Summary of mean nearest-neighbour distance and density for crystals of space group P-4m2

The following table summarises mean nearest-neighbour distance and density for 9 crystals of space group P-4m2. The values were computed in VASP at the PBEsol level. Mean atomic masses were determined from the formulae and are not outputs of the calculations.

```
crystal     mean nearest-neighbour distance (Å)  mean atomic mass (u)  density (g/cm³)
Mn2Au3Rh3                                2.7147                 126.2            14.26
TiAlTlAs2                                2.6542                  85.8             5.78
Al2RuMo5                                 2.5119                  79.3             8.96
FeCo2Ni4Pt                               2.4678                  75.4            11.25
WSnS4                                    2.4621                  71.8             5.93
AlCuSe2                                  2.3921                  62.1             4.84
MgCu2Se2                                 2.5000                  61.9             5.36
GaIn3N4                                  2.0883                  58.8             6.78
NaVCuN2                                  2.0795                  33.1             4.16
```

Crystals with a larger mean nearest-neighbour distance tend to have a higher mean atomic mass as well, though not without exceptions. One departure from this is found for MgCu2Se2 compared with WSnS4. The mean nearest-neighbour distance is larger for MgCu2Se2 (2.5000 Å against 2.4621 Å), but the mean atomic mass is lower (61.9 u against 71.8 u).